Calculated density of states near the Fermi level, density and volume per atom for crystals that contain titanium

Below are 15 crystals that contain titanium. For each one, the table gives density of states near the Fermi level, density and volume per atom. The values come from LDA calculations in VASP 6.6.1.

| crystal | structure | DOS within 0.2 eV of the Fermi level (states/eV per atom) | density (g/cm³) | volume per atom (Å³) |
|---|---|---|---|---|
| TiWSe2S2 | P-6m2 | 0.25 | 6.7 | 18.70 |
| TiNbC2 | P-6m2 | 0.29 | 5.6 | 12.30 |
| Ti2GaC | P6_3/mmc | 0.33 | 5.7 | 13.02 |
| TiTaIrMo | F-43m | 0.33 | 14.2 | 15.14 |
| ZrTi3Si4 | Pmm2 | 0.46 | 4.8 | 14.92 |
| TiInCu2 | Heusler | 0.47 | 8.5 | 14.18 |
| KBaTi2O6 | P4/mmm | 0.49 | 5.1 | 12.04 |
| TiB | Cmcm | 0.55 | 4.8 | 10.16 |
| Ti3Cu4 | I4/mmm | 0.62 | 7.2 | 13.03 |
| Ti4Si3Ge | R3 | 0.72 | 4.9 | 14.75 |
| Ti3Ga3In2 | P-6m2 | 0.75 | 7.1 | 17.11 |
| TiTaNbMo3 | Cmm2 | 0.89 | 10.7 | 15.71 |
| Ti2TaAg3 | P4/mmm | 1.00 | 10.4 | 15.96 |
| TiCo2Ir | P4/mmm | 1.06 | 12.6 | 11.81 |
| LaTiSi | I4_1md | 1.50 | 5.3 | 22.54 |

The largest volume per atom in the table belongs to LaTiSi. The smallest belongs to TiB. Volume per atom does not tell us much about density here. There is no clear pattern. Density is the mean atomic mass divided by the volume per atom. With mass in u and volume in Å³, multiply by 1.6605 to get g/cm³. 3 crystals here contain silicon. Their mean volume per atom is 17.40 Å³. For the others, it is 14.10 Å³. KBaTi2O6 and TiCo2Ir have nearly the same volume per atom: 12.04 Å³ and 11.81 Å³. Their density differs clearly: 5.1 g/cm³ against 12.6 g/cm³.